Calculated values only: lattice parameter a and density of 7 crystals of space group P-6m2 that contain tellurium, obtained with VASP at the optB86b-vdW level. The mean atomic mass is not a calculated result. It follows directly from the formula.

```
crystal     a (Å)  mean atomic mass (u)  density (g/cm³)
TaWTe2Se2   3.484                   130            9.113
WTeS        3.337                   114            8.884
NbWTe4      3.600                   131            8.377
WMo3Te8     3.530                   124            8.151
Cd2TeSe     4.159                   108            6.924
NbFeTe2Se2  3.507                    94            6.871
GaInTe2     4.209                   110            5.485
```

Broadly, where the density is higher, the lattice parameter a is smaller. NbWTe4 and NbFeTe2Se2 go against this: NbWTe4 has the higher density (8.377 g/cm³ against 6.871 g/cm³), yet its lattice parameter a is larger, 3.600 Å against 3.507 Å. Mean lattice parameter a: 3.488 Å for the 4 crystals that contain tungsten, 3.958 Å for all others.